Calculated values of lattice parameter a, density, density of states near the Fermi level and Fermi velocity for crystals of space group I4/mmm

The table below lists the lattice parameter a, density, density of states near the Fermi level and Fermi velocity of 13 crystals of space group I4/mmm, which I calculated with r2SCAN+SOC in the unnamed plane-wave code.

| crystal | a (Å) | density (g/cm³) | DOS within 0.2 eV of the Fermi level (states/eV per atom) | mean Fermi velocity (×10⁵ m/s) |
|---|---|---|---|---|
| Cu3Ge | 3.6824 | 8.8 | 0.244 | 8.9 |
| LiHf2 | 3.1810 | 9.7 | 0.527 | 3.8 |
| Cu3Si | 3.6041 | 7.8 | 0.215 | 9.5 |
| Au3Pt | 4.1465 | 19.4 | 0.338 | 8.4 |
| Pt3Mo | 3.8820 | 18.7 | 0.758 | 4.1 |
| Pa | 3.9297 | 15.5 | 2.114 | 4.8 |
| Ag3Pd | 4.0787 | 10.8 | 0.266 | 10.9 |
| Cu3Sn | 3.8523 | 9.2 | 0.222 | 10.3 |
| WGe2 | 3.3228 | 12.1 | 0.218 | 4.5 |
| Nb2V | 3.1892 | 8.0 | 1.549 | 4.0 |
| Cu3Pd | 3.7091 | 10.0 | 0.317 | 8.3 |
| Au3Pd | 4.1014 | 17.3 | 0.315 | 9.3 |
| Pd3Pt | 3.9170 | 14.3 | 1.753 | 2.5 |

Crystals with a higher Fermi velocity tend to have a lower density of states near the Fermi level, although the trend is not without exceptions. For Pa and LiHf2, the trend is reversed: Pa has the higher Fermi velocity of the two (4.8 ×10⁵ m/s and 3.8 ×10⁵ m/s), but the density of states near the Fermi level of Pa (2.114 states/eV per atom) is higher than that of LiHf2 (0.527 states/eV per atom). I also find the tendency broken for Au3Pd and WGe2. Here Au3Pd has a Fermi velocity of 9.3 ×10⁵ m/s and WGe2 one of 4.5 ×10⁵ m/s, so the Fermi velocity of Au3Pd is higher, but the density of states near the Fermi level of Au3Pd is higher, at 0.315 states/eV per atom against 0.218 states/eV per atom. The 4 crystals that contain copper have a mean Fermi velocity of 9.2 ×10⁵ m/s, compared with 5.8 ×10⁵ m/s for the others.